This page collects the calculated transverse speed of sound, Poisson's ratio and longitudinal speed of sound of 19 crystals of four elements, obtained with PET-OMat-S in UPET 0.3.1.

```
crystal       structure  transverse speed of sound (km/s)  Poisson's ratio  longitudinal speed of sound (km/s)
In4B4Sb5As3        Pmm2                             1.786             0.36                                3.81
CuAgPdSn           P2_1                             1.700             0.38                                3.82
Ni3Pt2Si3Ge2       P3m1                             1.236             0.44                                3.91
Si2Ge2PbC            Cm                             2.380             0.30                                4.44
ZrNiPt2Si4           Pm                             1.929             0.39                                4.62
ScTaFeCo           P4mm                             2.715             0.29                                4.99
Ni3PtSi2Ge2          Pm                             2.592             0.33                                5.11
TiCoPt3Si10         R3m                             2.391             0.36                                5.17
AlGaAsN              Pm                             3.103             0.25                                5.40
HfW2Si3Ge3         I4mm                             3.296             0.22                                5.50
ScMn2BiO6            R3                             3.051             0.30                                5.70
Mn2Al4NiAg         Pmmm                             3.071             0.31                                5.87
TiNi6Si3Ge3       P-6m2                             3.225             0.30                                6.01
ZrVWC2              R3m                             3.504             0.28                                6.29
HfW2MoN4             Pm                             3.610             0.27                                6.48
Sr2TiNbO6        P4/mmm                             4.164             0.27                                7.42
HfTi2C2N           I4mm                             4.693             0.21                                7.74
ZrTi3CrN5            Cm                             4.867             0.25                                8.40
Ti2VC2N            I4mm                             5.775             0.23                                9.71
```

On the whole, the transverse speed of sound is higher where the longitudinal speed of sound is higher. Ni3Pt2Si3Ge2 goes against this: its longitudinal speed of sound is higher than that of In4B4Sb5As3 (3.91 km/s against 3.81 km/s), yet its transverse speed of sound is lower (1.236 km/s against 1.786 km/s). The highest longitudinal speed of sound belongs to Ti2VC2N at 9.71 km/s, the lowest longitudinal speed of sound to In4B4Sb5As3 at 3.81 km/s.